# A table of Fermi velocity, volume per atom, density of states near the Fermi level and density for elemental crystals

For 7 elemental crystals, the Fermi velocity, volume per atom, density of states near the Fermi level and density were calculated with r2SCAN+D3(BJ). The calculations were done in the unnamed plane-wave code. The table shows the results.

| crystal | structure | mean Fermi velocity (×10⁵ m/s) | volume per atom (Å³) | DOS within 0.2 eV of the Fermi level (states/eV per atom) | density (g/cm³) |
|---|---|---|---|---|---|
| V | bcc | 4.20 | 13.01 | 1.657 | 6.50 |
| Ru | hcp | 7.32 | 13.36 | 0.750 | 12.57 |
| Mo | bcc | 8.51 | 15.43 | 0.559 | 10.33 |
| Ti | bcc | 3.10 | 16.77 | 2.139 | 4.74 |
| Ag | P6_3/mmc | 14.29 | 16.89 | 0.262 | 10.60 |
| Nb | bcc | 5.97 | 17.67 | 1.419 | 8.73 |
| Ta | bcc | 6.29 | 17.84 | 1.233 | 16.85 |

Sorting the crystals by Fermi velocity gives exactly the reverse of their order by density of states near the Fermi level. There is no exception. The highest Fermi velocity in the table belongs to Ag (14.29 ×10⁵ m/s). The lowest Fermi velocity belongs to Ti (3.10 ×10⁵ m/s).